# Calculated minimum direct gap, ionisation energy, mean nearest-neighbour distance and electron affinity for films that contain aluminium

Using SIESTA 5.4.2 and the WC method, we computed the minimum direct gap, ionisation energy, mean nearest-neighbour distance and electron affinity for 9 films that contain aluminium, and the table gathers them in one place.

```json
[
  {"crystal": "Y3AlO6(0001)", "crystal structure": "–", "film": "10 Å, Al at the surface", "minimum direct gap (eV)": 4.2, "ionisation energy (eV)": 6.410, "mean nearest-neighbour distance (Å)": 2.050, "electron affinity (eV)": 2.28},
  {"crystal": "LiAlO2(001)", "crystal structure": "P4_12_12", "film": "4.7 Å", "minimum direct gap (eV)": 3.5, "ionisation energy (eV)": 6.096, "mean nearest-neighbour distance (Å)": 1.755, "electron affinity (eV)": 2.65},
  {"crystal": "AlInSbN3(100)", "crystal structure": "–", "film": "10 Å, Sb at the surface", "minimum direct gap (eV)": 1.9, "ionisation energy (eV)": 4.899, "mean nearest-neighbour distance (Å)": 1.984, "electron affinity (eV)": 2.98},
  {"crystal": "ScAlInN3(100)", "crystal structure": "–", "film": "10 Å, Sc at the surface", "minimum direct gap (eV)": 1.6, "ionisation energy (eV)": 3.112, "mean nearest-neighbour distance (Å)": 1.972, "electron affinity (eV)": 1.48},
  {"crystal": "AlInSbN(11-20)", "crystal structure": "P3m1", "film": "3.9 Å", "minimum direct gap (eV)": 1.5, "ionisation energy (eV)": 4.992, "mean nearest-neighbour distance (Å)": 2.084, "electron affinity (eV)": 3.49},
  {"crystal": "Al3As2P(010)", "crystal structure": "Imm2", "film": "17.9 Å", "minimum direct gap (eV)": 1.4, "ionisation energy (eV)": 5.310, "mean nearest-neighbour distance (Å)": 2.408, "electron affinity (eV)": 4.39},
  {"crystal": "AlInAs2(11-20)", "crystal structure": "R3m", "film": "8.4 Å", "minimum direct gap (eV)": 1.4, "ionisation energy (eV)": 5.112, "mean nearest-neighbour distance (Å)": 2.508, "electron affinity (eV)": 3.91},
  {"crystal": "AlGaInN3(100)", "crystal structure": "–", "film": "10 Å, Ga at the surface", "minimum direct gap (eV)": 1.1, "ionisation energy (eV)": 5.582, "mean nearest-neighbour distance (Å)": 1.946, "electron affinity (eV)": 4.48},
  {"crystal": "AlIn2N3(100)", "crystal structure": "–", "film": "10 Å, In at the surface", "minimum direct gap (eV)": 0.9, "ionisation energy (eV)": 5.219, "mean nearest-neighbour distance (Å)": 1.979, "electron affinity (eV)": 4.32}
]
```

The minimum direct gap and the electron affinity are broadly linked in an inverse way, in that crystals with a larger minimum direct gap mostly show a smaller electron affinity. The tendency does not hold everywhere. Compared with ScAlInN3(100), LiAlO2(001) has a larger minimum direct gap (3.5 eV against 1.6 eV) but a larger electron affinity (2.65 eV against 1.48 eV). Of all the crystals in the table, AlGaInN3(100) has the largest electron affinity, at 4.48 eV, and ScAlInN3(100) has the smallest, at 1.48 eV.